## Band gaps calculated for crystals of space group Pmm2 that contain phosphorus

We calculated the band gaps of 7 crystals of space group Pmm2 that contain phosphorus with PBE in FLEUR MaX-R8.1. The results are collected in the table. Before these calculations, all structures had been relaxed with PBEsol. The mean atomic mass is not a calculated result but follows directly from the formula. The calculations leave open whether all of these crystals can be made. Some of them have only been proposed on paper.

| crystal | band gap (eV) | mean atomic mass (u) |
|---|---|---|
| AlTlAsP | 0.16 | 84 |
| TaNb5P6 | 0.00 | 69 |
| AlGa3P4 | 1.60 | 45 |
| InFePN | 0.00 | 54 |
| AlInAsP | 1.10 | 62 |
| GaIn3P4 | 0.81 | 67 |
| AlGaAsP | 1.25 | 51 |

As a tendency, the mean atomic mass is lower for the crystals with a larger band gap. GaIn3P4 and InFePN run against this tendency. The band gap is 0.81 eV for GaIn3P4 and 0.00 eV for InFePN, but the mean atomic mass of GaIn3P4, 67 u, is higher than that of InFePN, 54 u. Along AlGaAsP 1.25 eV, AlInAsP 1.10 eV, AlTlAsP 0.16 eV, where a single element moves down its group, the band gap drops at each step. The 3 crystals that contain gallium have a mean band gap of 1.22 eV. For the others, the mean is 0.32 eV.